Let's look at 7 crystals that contain gallium. We use VASP with MS2 to calculate their band gaps, and the table sums them up. The structures we start from come out of an earlier relaxation with PBEsol, not with the method used here. We don't compute the mean atomic mass. It follows directly from the chemical formula.

```
crystal	structure	band gap (eV)	mean atomic mass (u)
GaIn6Sb7	R3m	0.0	115.07
GaIn6As7	R3m	0.0	91.65
Ga2SbAs	P-4m2	0.3	84.03
GaIn6P7	R3m	0.9	69.68
GaIn6N7	R3m	0.0	61.19
InGaZnO4	R3m	1.3	44.85
MgAlGaO4	R3m	3.2	26.43
```

If we compare any two crystals, the one with the larger band gap most often has the lower mean atomic mass. Compare Ga2SbAs with GaIn6N7. With 0.3 eV against 0.0 eV, Ga2SbAs has the larger band gap, yet its mean atomic mass of 84.03 u comes out higher than the 61.19 u we find for GaIn6N7.